We calculated surface energy, electron affinity and minimum direct gap for 12 films that contain indium. The method was PBEsol and the program was GPAW 26.7.0. The results are collected in the table below.

```
crystal           crystal structure    film  surface energy (J/m²)  electron affinity (eV)  minimum direct gap (eV)
RbInBr4(010)                 P2_1/c   7.2 Å                   0.10                   3.777                     2.54
In4SbAsP2(010)                   Cm   4.3 Å                   0.45                   3.628                     1.72
ScInN2(11-20)                  P3m1   3.5 Å                   1.42                   2.971                     1.70
InAlN2(010)                  Pna2_1  16.6 Å                   1.89                   4.305                     1.35
GaInSeS(100)                 Pmn2_1   7.7 Å                   0.45                   4.602                     1.21
Ga2In2SbAs3(010)                 Cm   8.5 Å                   0.51                   3.952                     0.95
AlIn4As3P2(100)                  C2  18.7 Å                   0.88                   3.545                     0.92
AgInTe2(11-20)                 P3m1   6.8 Å                   0.23                   4.345                     0.83
Ga3InSbAs3(010)                  Cm  10.4 Å                   0.56                   4.228                     0.72
GaIn2As3(11-20)                P3m1   6.3 Å                   0.60                   4.652                     0.71
Al2InP3(010)                   Imm2   5.9 Å                   1.02                   5.220                     0.68
In2PBr(100)                  Pmn2_1   6.2 Å                   0.41                   4.370                     0.31
```

Sorting the rows by electron affinity reveals a pattern. Crystals whose electron affinity is larger tend to have a minimum direct gap that is smaller, though not in every case. Not every pair fits. Compare GaInSeS(100) (electron affinity 4.602 eV, minimum direct gap 1.21 eV) with Ga3InSbAs3(010) (electron affinity 4.228 eV, minimum direct gap 0.72 eV). The electron affinity is larger for GaInSeS(100), and yet the minimum direct gap is larger.

The electron affinity alone does not fix the minimum direct gap. InAlN2(010) and In2PBr(100) have a similar electron affinity, 4.305 eV and 4.370 eV, and still a clearly different minimum direct gap, 1.35 eV and 0.31 eV. The largest electron affinity in this set belongs to Al2InP3(010), and the smallest electron affinity belongs to ScInN2(11-20). Their values are 5.220 eV and 2.971 eV.